### Table of Poisson's ratio, longitudinal speed of sound, density and transverse speed of sound for crystals that contain iron

The table below lists the Poisson's ratio, longitudinal speed of sound, density and transverse speed of sound of 15 crystals that contain iron, all calculated with EAM in LAMMPS.

| crystal | structure | Poisson's ratio | longitudinal speed of sound (km/s) | density (g/cm³) | transverse speed of sound (km/s) |
|---|---|---|---|---|---|
| Fe2CoPt | Cmmm | 0.382 | 4.25 | 12.7 | 1.9 |
| Fe3Co3Ni2 | P2/c | 0.350 | 5.09 | 8.5 | 2.4 |
| FeNi3Pd2 | P4mm | 0.350 | 4.72 | 9.9 | 2.3 |
| Fe2Co7Pt | P3m1 | 0.364 | 4.85 | 10.3 | 2.2 |
| Fe3Co3Ni3Pd2Pt | Pm | 0.354 | 4.62 | 10.6 | 2.2 |
| Fe2Co3Pt | Cmmm | 0.345 | 5.31 | 11.7 | 2.6 |
| Fe4NiPd2Pt | C2/m | 0.353 | 4.47 | 11.3 | 2.1 |
| Fe2Ni2PdPt3 | Cmmm | 0.378 | 4.31 | 14.9 | 1.9 |
| FeNiCu5Pt | Amm2 | 0.332 | 4.31 | 11.1 | 2.2 |
| FeCoNi4Pt3 | Cm | 0.372 | 4.34 | 14.5 | 2.0 |
| Fe9Pd2Pt | Cmmm | 0.361 | 4.49 | 10.1 | 2.1 |
| Fe5Co2 | C2/m | 0.320 | 5.84 | 8.2 | 3.0 |
| Fe2Ni4CuPt | P2/m | 0.334 | 4.73 | 11.0 | 2.4 |
| FeCo2Pd | P4mm | 0.365 | 5.05 | 9.5 | 2.3 |
| Fe2Ni9Pd | Cmmm | 0.314 | 5.27 | 9.1 | 2.7 |

- On the whole, the density falls as the transverse speed of sound rises.
- One exception is given by Fe2Co3Pt and Fe9Pd2Pt: the transverse speed of sound is higher for Fe2Co3Pt (2.6 km/s) than for Fe9Pd2Pt (2.1 km/s), while the density is higher for Fe2Co3Pt (11.7 g/cm³) than for Fe9Pd2Pt (10.1 g/cm³).
- Of all the entries, Fe2Ni2PdPt3 reaches the highest density (14.9 g/cm³), while Fe5Co2 has the lowest density (8.2 g/cm³).
- Splitting the table, we find a mean density of 11.8 g/cm³ for the 10 crystals that contain platinum and of 9.0 g/cm³ for all others.

Whether all of these crystals can actually be made is not something these calculations can answer, and some of them are purely hypothetical.